# The mean nearest-neighbour distance, elastic constant C12 and Debye temperature of crystals of space group P4/mmm compared

The mean nearest-neighbour distance, elastic constant C12 and Debye temperature of 13 crystals of space group P4/mmm were calculated with PET-OMat-S in UPET, and the results are collected in the following table.

| crystal | mean nearest-neighbour distance (Å) | C12 (GPa) | elastic Debye temperature (K) |
|---|---|---|---|
| Sn4Te2SeS | 3.0993 | 14.65 | 205.71 |
| CsHg4As3 | 2.9458 | 20.08 | 101.16 |
| MgPt2W | 2.7908 | 50.54 | 313.65 |
| TiNb2Mo3 | 2.7780 | 144.72 | 225.27 |
| Mn2ZnCd | 2.7054 | 35.56 | 313.05 |
| Ta2CoCu | 2.6891 | 158.05 | 235.47 |
| PdRuSi2 | 2.5752 | 117.97 | 311.29 |
| Mn2Ni5Pt | 2.5270 | 129.17 | 429.82 |
| VCu3 | 2.5220 | 89.30 | 350.35 |
| Al4Ni3Ru | 2.5194 | 117.59 | 532.05 |
| LaInN2 | 2.4875 | 57.48 | 373.94 |
| TiInN2 | 2.2303 | 117.52 | 534.96 |
| La2AlGaO6 | 2.0705 | 119.30 | 588.96 |

Of all the crystals in the table, La2AlGaO6 has the highest Debye temperature, 588.96 K, and CsHg4As3 the lowest, 101.16 K. There is a general tendency for the Debye temperature to be lower in crystals whose mean nearest-neighbour distance is larger, even if not every pair follows it. A case that runs against it is MgPt2W, whose mean nearest-neighbour distance of 2.7908 Å exceeds the 2.6891 Å of Ta2CoCu, while its Debye temperature of 313.65 K is higher than the value for Ta2CoCu, 235.47 K.